## Mean nearest-neighbour distance and density across crystals of the CsCl type

The table lists 6 crystals of the CsCl type with their mean nearest-neighbour distance and density. All values come from PET-MAD-S 1.6+D3(BJ) calculations run in UPET 0.3.1.

| crystal | mean nearest-neighbour distance (Å) | density (g/cm³) |
|---|---|---|
| CuCl | 2.727 | 5.3 |
| KCl | 3.231 | 2.4 |
| CsH | 3.281 | 4.1 |
| RbBr | 3.543 | 4.0 |
| CsBr | 3.707 | 4.5 |
| RbI | 3.790 | 4.2 |

For these crystals, the density and the mean nearest-neighbour distance show no clear link.